**Exercise on films that contain indium: ionisation energy, minimum direct gap and electron affinity**

We start from 14 films that contain indium. For each of them the table gives the ionisation energy, minimum direct gap and electron affinity, calculated at the r2SCAN level with VASP. The structures used here were not relaxed with the same method: they had been relaxed with PBE beforehand.

```
crystal             crystal structure                     film  ionisation energy (eV)  minimum direct gap (eV)  electron affinity (eV)
AlIn2Sb2As(11-20)                P3m1                    6.7 Å                     5.1                    0.731                   4.487
InP(110)                  zinc blende                    6.3 Å                     5.4                    1.368                   4.476
GaIn5As6(010)                      Cm                    6.5 Å                     5.1                    1.012                   4.286
AlGa2InO6(100)                      –  12 Å, In at the surface                     6.9                    2.824                   4.084
In5As4P(100)                    I-4m2                    8.7 Å                     5.2                    1.129                   4.071
AlInP2(11-20)                     R3m                    8.1 Å                     5.8                    2.087                   3.993
InBi(110)                 zinc blende                    9.7 Å                     4.3                    0.323                   3.983
InSb(110)                 zinc blende                   11.7 Å                     4.8                    0.774                   3.978
Al2Ga2InSb5(11-20)                R3m                    8.9 Å                     4.9                    1.257                   3.922
AlIn2As3(11-20)                  P3m1                    8.5 Å                     5.3                    1.410                   3.921
AlIn2AsP2(100)                   Imm2                    8.3 Å                     5.6                    1.819                   3.823
Al2Ga2InAs5(11-20)                R3m                    4.1 Å                     5.6                    2.169                   3.584
In5AsP4(100)                    I-4m2                    4.2 Å                     5.5                    2.006                   3.494
YIn2N3(010)                      Immm                    9.7 Å                     4.2                    0.684                   3.468
```

Compare the minimum direct gap with the ionisation energy: where one is larger, the other is usually higher too. Al2Ga2InSb5(11-20) and AlIn2Sb2As(11-20) go against this. The minimum direct gap is larger for Al2Ga2InSb5(11-20) (1.257 eV) than for AlIn2Sb2As(11-20) (0.731 eV), whereas the ionisation energy of Al2Ga2InSb5(11-20), 4.9 eV, is lower than that of AlIn2Sb2As(11-20), 5.1 eV. Of the crystals in the table, AlGa2InO6(100) has the largest minimum direct gap, 2.824 eV, and InBi(110) has the smallest, 0.323 eV.